# Crystals of two elements: mean nearest-neighbour distance and density

We look at 12 crystals of two elements. Their mean nearest-neighbour distance and density were calculated with vdW-DF-cx. The code was SIESTA. The mean atomic mass does not depend on the method. It follows from the formula.

\begin{tabular}{lrrrr}
\hline
crystal & structure & mean nearest-neighbour distance (Å) & density (g/cm³) & mean atomic mass (u) \\
\hline
TlF & CsCl type & 2.8883 & 10.00 & 112 \\
IrPb & NiAs type & 2.7911 & 15.63 & 200 \\
CaF2 & fluorite & 2.3651 & 3.18 & 26 \\
CaAl2 & cubic Laves & 2.9805 & 2.47 & 31 \\
TiS & NiAs type & 2.4642 & 4.56 & 40 \\
SiC & P6\_3mc & 1.8985 & 3.15 & 20 \\
SeS & C2 & 2.3338 & 4.09 & 56 \\
SnCl2 & fluorite & 2.9656 & 3.92 & 63 \\
TaTe4 & P4/mcc & 2.9000 & 7.88 & 138 \\
GeSe & Pnma & 2.6199 & 5.32 & 76 \\
NiCu3 & Cu3Au type & 2.5015 & 9.35 & 62 \\
GeS2 & Pa-3 & 2.4772 & 4.11 & 46 \\
\hline
\end{tabular}

Crystals with a higher density mostly have a higher mean atomic mass as well. The tendency does not hold for TiS and SnCl2. The density is 4.56 g/cm³ for TiS and 3.92 g/cm³ for SnCl2. The mean atomic mass is 40 u for TiS and 63 u for SnCl2, so lower for TiS. SnCl2 has the heavier atoms, yet it is the less dense of the two. Its atoms simply need more room, with 26.77 Å³ each against 14.55 Å³ in TiS. Since density is mean atomic mass over volume per atom, nothing else is needed to explain it. The same happens with NiCu3 and GeSe. Here NiCu3 has a higher density of 9.35 g/cm³, while GeSe has 5.32 g/cm³. Still, the mean atomic mass of NiCu3 is lower: 62 u, compared with 76 u for GeSe. Compare GeSe and NiCu3. The atoms of GeSe are heavier, but each takes up 23.66 Å³, while in NiCu3 each takes up 11.07 Å³. Density equals mean atomic mass over volume per atom. So the larger volume makes GeSe the less dense crystal. The highest density in the table belongs to IrPb. The lowest belongs to CaAl2.